**Exercise: band gap on the k-point mesh and maximum atomic spin moment across crystals of space group P-42_1m that contain oxygen**

Using VASP 6.6.1 with r2SCAN, band gap on the k-point mesh and maximum atomic spin moment were computed for 20 crystals of space group P-42_1m that contain oxygen, and these values make up the table below. These values were computed on structures relaxed beforehand with PBE+U. A gap below 0.1 eV counts as zero.

| crystal | gap on the k-point mesh (eV) | max. spin moment of an atom (μB) |
|---|---|---|
| MnCr2Ag2O7 | 0.0 | 4.3 |
| FeGe2Pb2O7 | 0.1 | 3.6 |
| Ca2CoSn2O7 | 0.1 | 2.6 |
| Ca2Cr2BO7 | 0.2 | 2.4 |
| Rb2V2FeO7 | 0.5 | 3.6 |
| Ca2MnSn2O7 | 0.5 | 4.5 |
| Sr2MnSn2O7 | 0.6 | 4.4 |
| Sr2CrB2O7 | 1.2 | 1.9 |
| CoGe2Pb2O7 | 1.2 | 2.6 |
| Rb2V2CrO7 | 1.2 | 3.5 |
| V2Be2GeO7 | 1.3 | 1.8 |
| Mg2NiSi2O7 | 1.4 | 1.7 |
| V2CoAg2O7 | 1.5 | 2.6 |
| Zn2Cr2SiO7 | 1.7 | 2.9 |
| K2MnSe2O7 | 1.8 | 4.5 |
| K2V2MnO7 | 1.8 | 4.4 |
| Ca2MnGe2O7 | 1.8 | 4.5 |
| K2CoP2O7 | 2.2 | 2.7 |
| Ba2CoSi2O7 | 2.2 | 2.7 |
| Ca2CoSi2O7 | 2.5 | 2.6 |

The 6 crystals that contain manganese have a mean maximum atomic spin moment of 4.4 μB. The others average 2.7 μB. No clear connection between band gap on the k-point mesh and maximum atomic spin moment can be read from these values.